# Calculated substitution energy and change in volume per atom of yttrium-doped crystals that contain oxygen

The following table gives calculated values of substitution energy and change in volume per atom for 18 yttrium-doped crystals that contain oxygen. The calculations were carried out in MACE 0.3.16 at the MACE-MPA-0 level.

```
crystal,crystal structure,defect,substitution energy (eV),change in volume (%)
Hf2SiSnO8,I-4m2,"Y-doped, cell of 24 atoms",2.1,4.05
ScTaO4,P2/c,"Y-doped, cell of 24 atoms",-0.1,2.57
CaCuO2,P4/mmm,"Y-doped, cell of 32 atoms",-2.0,0.45
Hf3TiO8,P-43m,"Y-doped, cell of 48 atoms",1.3,1.71
Ba3Hf2SnO9,P4/mmm,"Y-doped, cell of 30 atoms",-0.2,-0.91
ScAl2InO6,R3,"Y-doped, cell of 40 atoms",0.1,0.66
HfO2,P4_2/nmc,"Y-doped, cell of 24 atoms",2.0,3.07
La2Ti2O7,Cmc2_1,"Y-doped, cell of 44 atoms",0.0,-0.96
ZrHf3O8,Pmm2,"Y-doped, cell of 24 atoms",2.1,4.07
SrSc2O4,Cmcm,"Y-doped, cell of 42 atoms",-1.2,-1.38
SrTiO3,I4/mcm,"Y-doped, cell of 40 atoms",1.9,3.81
LaMg2TaO6,R-3,"Y-doped, cell of 40 atoms",-0.3,-1.34
ZrHfO4,Pc,"Y-doped, cell of 24 atoms",1.4,2.56
MgZn2O3,P3m1,"Y-doped, +0.75% biaxial strain in the (0001) plane, cell of 24 atoms",-0.3,2.48
ZrO2,Pca2_1,"Y-doped, cell of 24 atoms",1.2,3.00
HfSnO4,Cmmm,"Y-doped, cell of 24 atoms",2.4,3.23
BaTiO3,P4mm,"Y-doped, cell of 40 atoms",-1.1,-0.64
Zr3HfO8,I-42m,"Y-doped, cell of 48 atoms",1.0,1.32
```

The substitution energy of Y-doped HfSnO4, 2.4 eV, is the highest in the set, whereas that of Y-doped CaCuO2, -2.0 eV, is the lowest. On the whole, the substitution energy is higher where the change in volume per atom is larger, even if not every pair of crystals follows this pattern. Not all crystals follow the trend, as Y-doped CaCuO2 and Y-doped LaMg2TaO6 show. The change in volume per atom is larger for Y-doped CaCuO2 (0.45 % versus -1.34 %), but the substitution energy of Y-doped CaCuO2, -2.0 eV, is lower than that of Y-doped LaMg2TaO6, -0.3 eV. A second departure from this tendency appears for Y-doped MgZn2O3 and Y-doped La2Ti2O7: although Y-doped MgZn2O3 has the larger change in volume per atom (2.48 % against -0.96 %), its substitution energy of -0.3 eV is lower than the 0.0 eV found for Y-doped La2Ti2O7. If only the 8 crystals that contain hafnium are considered, the average substitution energy is 1.5 eV, whereas the other crystals give an average of -0.2 eV. The defect energies are for neutral defects, with atoms exchanged against the pure elements.